Computed band gap and elastic constant C33 of crystals that contain cadmium

Below you will find band gap and elastic constant C33 of 11 crystals that contain cadmium. The numbers come from rev-vdW-DF2 calculations run in CP2K 2026.2.

| crystal | structure | band gap (eV) | C33 (GPa) |
|---|---|---|---|
| Cd2TeS | P4/mmm | 0.00 | 110 |
| Cd2TeSe | P4/mmm | 0.00 | 101 |
| Cd5Te4Se | I4/mmm | 0.00 | 89 |
| ZnCd3Se3S | R3m | 0.56 | 82 |
| TaCdSe2 | P-6m2 | 0.00 | 71 |
| ZnCd3Te4 | P3m1 | 0.43 | 70 |
| Cd2SeS | P-4m2 | 0.57 | 62 |
| Cd2Bi2Se5 | P-3m1 | 0.24 | 52 |
| CdBr2 | R-3m | 2.50 | 24 |
| CdCl2 | R-3m | 3.09 | 23 |
| CdI2 | R-3m | 1.99 | 20 |

- In most cases a higher elastic constant C33 goes along with a smaller band gap.
- Compare ZnCd3Se3S with Cd2Bi2Se5: ZnCd3Se3S has the higher elastic constant C33, 82 GPa against 52 GPa, and still its band gap is larger, 0.56 eV against 0.24 eV.
- Of all the crystals listed, Cd2TeS has the highest elastic constant C33 (110 GPa) and CdI2 the lowest (20 GPa).
- The elastic constant C33 changes direction along CdCl2 23 GPa, CdBr2 24 GPa, CdI2 20 GPa, even though only one element moves down its group.
- Averaged over the 4 crystals that contain tellurium, the elastic constant C33 is 92 GPa. The others average 48 GPa.